Calculations with PBEsol, run in VASP 6.6.1, provide the net spin moment per atom and mean nearest-neighbour distance of the 13 films that contain aluminium listed below.

```
crystal	crystal structure	film	net moment per atom (μB)	mean nearest-neighbour distance (Å)
AlFe2Co(110)	P4/mmm	5.8 Å	1.5	2.39
GdAl3Cu(100)	I4mm	6.2 Å	1.5	2.55
AlFe2Ni3(110)	–	10 Å, Al at the surface	1.0	2.45
AlCo2Rh(110)	Pmmm	6.3 Å	0.8	2.50
AlCo2Ir(010)	Immm	6.1 Å	0.8	2.43
AlCoRu(001)	–	8 Å, Ru at the surface	0.8	2.47
MnAl2Co(110)	P4/mmm	4.0 Å	0.7	2.45
AlCo2Pt(110)	–	8 Å, Pt at the surface	0.6	2.45
AlCo2Cu2(110)	Imm2	6.2 Å	0.6	2.42
AlCoCu(110)	half-Heusler	7.7 Å	0.5	2.35
Al3Co(11-20)	R-3m	4.2 Å	0.3	2.46
AlGaNi6(111)	–	8 Å, Al at the surface	0.2	2.45
Al2CoAg(110)	P4/mmm	6.0 Å	0.1	2.52
```

The net spin moment per atom and the mean nearest-neighbour distance show no evident connection across these crystals.